Values of effective electron mass and band gap in crystals that contain oxygen

This entry gives the calculated effective electron mass and band gap for 17 crystals that contain oxygen, obtained with LDA in SIESTA 5.4.2. A separate method, PBEsol, supplies the relaxed crystal structures used here. The mean atomic mass listed here derives from the formula and needs no calculation.

\begin{tabular}{lrrrr}
\hline
crystal & structure & electron mass (mₑ) & mean atomic mass (u) & band gap (eV) \\
\hline
Mg2HgO3 & P-3m1 & 0.22 & 50 & 0.9 \\
MgZn2O3 & Cmc2\_1 & 0.23 & 34 & 1.6 \\
Mg2CdO3 & P-3m1 & 0.27 & 35 & 2.0 \\
Mg4Zn3O7 & Cm & 0.28 & 29 & 2.6 \\
Mg2ZnO3 & P-3m1 & 0.31 & 27 & 3.2 \\
MgHfO3 & I4/mcm & 0.32 & 50 & 2.0 \\
Hf2GeSnO8 & Immm & 0.33 & 56 & 1.8 \\
ScIn3Cu4O8 & P2/m & 0.49 & 48 & 0.7 \\
SrHfAl2O6 & P4/mmm & 0.54 & 42 & 2.1 \\
Ba3HfTi2O9 & P4/mmm & 0.61 & 55 & 1.7 \\
Sr2ZrHfO6 & I4/m & 0.65 & 54 & 3.8 \\
Zr3Hf2O10 & C2/m & 0.81 & 53 & 3.3 \\
Y2TaNbO8 & Pnc2 & 1.06 & 48 & 2.9 \\
HfSiO4 & Fmmm & 1.14 & 45 & 4.5 \\
AlBi3O6 & R3 & 1.22 & 75 & 2.1 \\
Sc2SiGeO7 & C2/m & 1.98 & 28 & 4.3 \\
Sc3AlO6 & R3 & 2.35 & 26 & 4.3 \\
\hline
\end{tabular}

In most pairs of crystals, the one with the larger band gap also has the larger effective electron mass. One exception involves Mg4Zn3O7 and Ba3HfTi2O9. The band gap of Mg4Zn3O7 (2.6 eV) exceeds that of Ba3HfTi2O9 (1.7 eV), while its effective electron mass (0.28 mₑ) is smaller than that of Ba3HfTi2O9 (0.61 mₑ). Mg2CdO3 and ScIn3Cu4O8 also break the tendency. The band gap of Mg2CdO3 is larger (2.0 eV against 0.7 eV), but its effective electron mass is smaller, at 0.27 mₑ against 0.49 mₑ. The mean effective electron mass is 1.61 mₑ for the 3 crystals that contain scandium and 0.57 mₑ for all other entries. No crystal here exceeds Sc3AlO6 in effective electron mass (2.35 mₑ), and none falls below Mg2HgO3 (0.22 mₑ).

Measured band gaps are usually larger than those that LDA gives. The calculations leave open whether all of these crystals can be made, and some of them exist only on paper.